This table holds calculated transverse speed of sound and Young's modulus for 16 crystals of space group P3m1. The calculations used MACE-MPA-0 and were run in MACE 0.3.16.

| crystal | transverse speed of sound (km/s) | Young's modulus (GPa) |
|---|---|---|
| Cd2Hg2TeS3 | 1.5 | 37.04 |
| Ge7Sn2C3 | 1.7 | 43.22 |
| SrCa3Mg8 | 3.0 | 43.38 |
| GaIn5As5P | 2.1 | 58.76 |
| SrMgCuAs2 | 2.4 | 65.54 |
| Al2GaB3Sb6 | 2.3 | 71.24 |
| Al2Ga4SbAs5 | 2.5 | 78.90 |
| InNiAuSn | 1.7 | 81.14 |
| Si3Sn | 3.0 | 83.18 |
| ScZrAl | 3.5 | 128.50 |
| CuAgIrMo | 2.0 | 137.19 |
| MgGeN2 | 4.0 | 172.90 |
| Al3NiRhIr | 2.8 | 188.11 |
| Hf3Al2MoN2 | 2.8 | 202.62 |
| YNbN2 | 4.3 | 319.85 |
| ZrTaCN | 3.8 | 387.24 |

The Young's modulus is highest for ZrTaCN (387.24 GPa) and lowest for Cd2Hg2TeS3 (37.04 GPa). The Young's modulus and the transverse speed of sound tend to move together in this set: crystals with a higher Young's modulus usually have a higher transverse speed of sound.

CuAgIrMo does not follow this: its Young's modulus is higher than that of SrCa3Mg8 (137.19 GPa against 43.38 GPa), yet its transverse speed of sound is lower (2.0 km/s against 3.0 km/s). The Young's modulus hardly differs between Ge7Sn2C3 (43.22 GPa) and SrCa3Mg8 (43.38 GPa), while the transverse speed of sound does: 1.7 km/s against 3.0 km/s.

The calculations here do not establish that each crystal can be made. A few of them exist only on paper.